The following table gives calculated band gap, density and lattice parameter a for 9 crystals of space group P-43m that contain nitrogen. The calculations used LDA as implemented in CP2K 2026.2. The mean atomic mass is given by the composition alone and requires no calculation of the crystal.

\begin{tabular}{lrrrr}
\hline
crystal & band gap (eV) & mean atomic mass (u) & density (g/cm³) & a (Å) \\
\hline
ScAl3N4 & 3.170 & 22.7 & 3.411 & 4.4575 \\
Al3InN4 & 2.773 & 31.5 & 4.622 & 4.4890 \\
Sc3GaN4 & 1.974 & 32.6 & 4.097 & 4.7270 \\
ScIn3N4 & 1.224 & 55.7 & 6.206 & 4.9212 \\
B4As3N & 0.408 & 35.3 & 5.280 & 4.4595 \\
Y3GaN4 & 0.358 & 49.1 & 5.184 & 5.0096 \\
Ga4PN3 & 0.000 & 44.0 & 5.561 & 4.7187 \\
Ga4AsN3 & 0.000 & 49.5 & 6.046 & 4.7727 \\
Al4PN3 & 0.000 & 22.6 & 3.058 & 4.6142 \\
\hline
\end{tabular}

The lattice parameter a is largest for Y3GaN4, with 5.0096 Å, and smallest for ScAl3N4, with 4.4575 Å. Where the mean atomic mass is higher, the lattice parameter a is usually larger too. Take B4As3N and Al4PN3. The mean atomic mass of B4As3N is higher, 35.3 u against 22.6 u, but its lattice parameter a, 4.4595 Å, is smaller than that of Al4PN3, 4.6142 Å. The 3 crystals that contain aluminium have a mean lattice parameter a of 4.5202 Å. For the others, the mean is 4.7681 Å.

Calculations with LDA generally yield band gaps smaller than those found in experiment.